# Results for crystals that contain aluminium: minimum direct gap, density and mean nearest-neighbour distance

We calculated minimum direct gap, density and mean nearest-neighbour distance for 14 crystals that contain aluminium with rev-vdW-DF2 in CP2K, and the results are collected in the table below.

| crystal | structure | minimum direct gap (eV) | density (g/cm³) | mean nearest-neighbour distance (Å) |
|---|---|---|---|---|
| AlBP2 | R3m | 1.5 | 2.6 | 2.09 |
| ScAlN2 | P3m1 | 3.2 | 3.3 | 1.95 |
| Al3InP3N | Pmm2 | 0.9 | 3.3 | 2.26 |
| AlGaInP3 | P3m1 | 0.9 | 3.7 | 2.41 |
| BaAlSiH | P3m1 | 1.2 | 3.8 | 2.15 |
| Al2O3 | R-3c | 5.9 | 3.9 | 1.87 |
| AlN | rock salt | 5.5 | 4.1 | 2.03 |
| ScAlN2 | P4/mmm | 0.7 | 4.1 | 2.16 |
| YAl5N6 | P-3m1 | 1.3 | 4.5 | 2.09 |
| AlInAs2 | P-4m2 | 0.4 | 4.6 | 2.54 |
| Ga3AlAs4 | P3m1 | 0.3 | 4.7 | 2.49 |
| Y3Al2InN6 | P31m | 1.2 | 4.7 | 2.04 |
| AlCuO2 | P6_3/mmc | 2.7 | 5.0 | 1.90 |
| LuYAl2O6 | Fm-3m | 2.9 | 6.9 | 1.99 |

The mean nearest-neighbour distance is largest for AlInAs2, at 2.54 Å, and smallest for Al2O3, at 1.87 Å. In most cases a larger mean nearest-neighbour distance goes along with a smaller minimum direct gap. The trend breaks for AlN and AlCuO2. With 2.03 Å against 1.90 Å, the mean nearest-neighbour distance of AlN is larger, while its minimum direct gap of 5.5 eV is larger than the 2.7 eV of AlCuO2. Close mean nearest-neighbour distance values do not guarantee close minimum direct gap values. AlN and Y3Al2InN6 sit at 2.03 Å and 2.04 Å for mean nearest-neighbour distance, but at 5.5 eV and 1.2 eV for minimum direct gap.